The table lists band gaps for 9 crystals of space group P3m1, calculated with HSE06 in the unnamed code. The structures used here were relaxed with PBEsol in advance. The column of mean atomic mass follows directly from each formula.

```
crystal,mean atomic mass (u),band gap (eV)
B2PN,16.7,1.00
Al3InC2O2,31.5,0.00
Ca4AlGa3Si4H4,32.1,0.57
ZnCuO2,40.2,0.00
YAl3In2N6,40.3,2.28
InAlN2,42.5,1.73
InCuO2,52.6,0.00
Cr5P4I4,68.6,0.00
Mg3Hg3Te4Se2,111.9,0.93
```

Mean atomic mass and band gap are not clearly related in these data. The mean atomic mass of ZnCuO2 (40.2 u) is close to that of YAl3In2N6 (40.3 u). Their band gaps, 0.00 eV and 2.28 eV, are not. The 3 crystals that contain nitrogen have a mean band gap of 1.67 eV. The others average 0.25 eV.